# Calculated density, formation energy and maximum zone-centre phonon frequency without LO shift for crystals of space group P3m1

The table lists the density, formation energy and maximum zone-centre phonon frequency without LO shift of 9 crystals of space group P3m1, calculated with PET-OMat-S in UPET 0.3.1.

```
crystal	density (g/cm³)	formation energy (eV/atom)	max. phonon at Γ, no LO shift (cm⁻¹)
YAlBN3	4.059	-0.742	1172.65
VSi4SnC4	4.203	0.293	864.63
Al4InPN6	4.026	-0.734	783.40
TaNbN2	9.357	-0.751	664.52
Ti3Nb5C4	6.642	-0.490	646.09
Ni2PtIrSi2	11.563	-0.478	389.91
Ni5Ru3Si2Ge2	9.006	-0.294	328.04
InCo2Cu	8.638	0.380	257.26
TiTaMo	10.652	-0.088	206.07
```

YAlBN3 has the highest maximum zone-centre phonon frequency without LO shift in the table, at 1172.65 cm⁻¹, and TiTaMo the lowest, at 206.07 cm⁻¹. In general, where the density is higher, the maximum zone-centre phonon frequency without LO shift is lower. One exception is TaNbN2 compared with InCo2Cu. Its density is higher (9.357 g/cm³ against 8.638 g/cm³), while its maximum zone-centre phonon frequency without LO shift is higher (664.52 cm⁻¹ against 257.26 cm⁻¹). YAlBN3 and Al4InPN6 share almost the same density (4.059 g/cm³, 4.026 g/cm³) and still differ clearly in maximum zone-centre phonon frequency without LO shift (1172.65 cm⁻¹, 783.40 cm⁻¹). Crystals that contain nitrogen, 3 in all, average 873.52 cm⁻¹ in maximum zone-centre phonon frequency without LO shift, against 448.67 cm⁻¹ for the remainder.

Whether all of these crystals can be made lies outside what these calculations show, and some of them exist only on paper.